Below are 12 point defects in crystals that contain titanium with their distance to the site's neighbours, change in volume per atom and substitution energy. The values come from SevenNet-l3i5 calculations in SevenNet.

```json
[
  {"crystal": "TiSn3SeS7", "crystal structure": "Cm", "defect": "Al-doped, cell of 24 atoms", "mean distance to neighbours (Å)": 2.46, "change in volume (%)": -2.91, "substitution energy (eV)": -1.111},
  {"crystal": "ZrTiO4", "crystal structure": "C2/m", "defect": "F-doped, cell of 36 atoms", "mean distance to neighbours (Å)": 2.15, "change in volume (%)": 0.72, "substitution energy (eV)": -0.400},
  {"crystal": "Ti2Ag", "crystal structure": "I4/mmm", "defect": "Zn-doped, cell of 27 atoms", "mean distance to neighbours (Å)": 2.92, "change in volume (%)": -0.46, "substitution energy (eV)": -0.203},
  {"crystal": "TiSi2", "crystal structure": "Fddd", "defect": "Mo-doped, cell of 36 atoms", "mean distance to neighbours (Å)": 2.68, "change in volume (%)": -0.25, "substitution energy (eV)": -0.004},
  {"crystal": "SrLiTiH6", "crystal structure": "F-43m", "defect": "V-doped, cell of 36 atoms", "mean distance to neighbours (Å)": 1.76, "change in volume (%)": -1.44, "substitution energy (eV)": 0.345},
  {"crystal": "ZrTi2H3", "crystal structure": "Ama2", "defect": "V-doped, cell of 24 atoms", "mean distance to neighbours (Å)": 1.87, "change in volume (%)": -3.23, "substitution energy (eV)": 0.857},
  {"crystal": "Ti2O", "crystal structure": "CdI2 type", "defect": "F-doped, cell of 27 atoms", "mean distance to neighbours (Å)": 2.18, "change in volume (%)": 0.18, "substitution energy (eV)": 1.017},
  {"crystal": "TiNb4AlC2", "crystal structure": "P-6m2", "defect": "Cd-doped, cell of 32 atoms", "mean distance to neighbours (Å)": 3.03, "change in volume (%)": 0.80, "substitution energy (eV)": 1.069},
  {"crystal": "TiNb3N4", "crystal structure": "P-6m2", "defect": "Sn-doped, cell of 32 atoms", "mean distance to neighbours (Å)": 2.30, "change in volume (%)": 1.33, "substitution energy (eV)": 4.598},
  {"crystal": "ScTiN2", "crystal structure": "Pmmn", "defect": "In-doped, cell of 32 atoms", "mean distance to neighbours (Å)": 2.25, "change in volume (%)": 1.82, "substitution energy (eV)": 5.002},
  {"crystal": "Ba3HfTi2O9", "crystal structure": "Cmm2", "defect": "P-doped, cell of 30 atoms", "mean distance to neighbours (Å)": 2.47, "change in volume (%)": 7.78, "substitution energy (eV)": 6.727},
  {"crystal": "ZrHfTi2O8", "crystal structure": "Pmm2", "defect": "P-doped, cell of 24 atoms", "mean distance to neighbours (Å)": 2.61, "change in volume (%)": 13.84, "substitution energy (eV)": 7.100}
]
```

The largest change in volume per atom belongs to P-doped ZrHfTi2O8 (13.84 %) and the smallest to V-doped ZrTi2H3 (-3.23 %). Crystals with a higher substitution energy mostly have a larger change in volume per atom as well.

V-doped ZrTi2H3 and F-doped ZrTiO4 go against this: V-doped ZrTi2H3 has the higher substitution energy (0.857 eV against -0.400 eV), yet its change in volume per atom is smaller (-3.23 % against 0.72 %). Crystals that contain oxygen (4 of them) have an average change in volume per atom of 5.63 %, and the others one of -0.54 %. Energies are given for neutral defects, taking the pure elements as the source and sink of atoms.